Tabulated c-axis Drude plasma energy and volume per atom of crystals of space group I4mm that contain tin

This table collects the c-axis Drude plasma energy and volume per atom of 6 crystals of space group I4mm that contain tin. Each value was calculated in VASP 6.6.1 with PBEsol.

| crystal | c-axis Drude plasma energy (eV) | volume per atom (Å³) |
|---|---|---|
| SrMg2InSn | 2.811 | 27.3 |
| Cu2Au2SnSb | 4.229 | 18.0 |
| NiCu2AuSn2 | 4.535 | 16.1 |
| Cu2AuPdSn2 | 4.926 | 17.0 |
| Cu2AgAuSn2 | 5.646 | 17.8 |
| NiCuSn | 6.401 | 14.2 |

- The table shows a tendency for the volume per atom to be smaller in crystals whose c-axis Drude plasma energy is higher.
- Cu2AgAuSn2 and NiCu2AuSn2 run against this tendency. Cu2AgAuSn2 has the higher c-axis Drude plasma energy of the two (5.646 eV and 4.535 eV), while its volume per atom is larger (17.8 Å³ and 16.1 Å³).
- Among these crystals, SrMg2InSn has the largest volume per atom, at 27.3 Å³, and NiCuSn the smallest, at 14.2 Å³.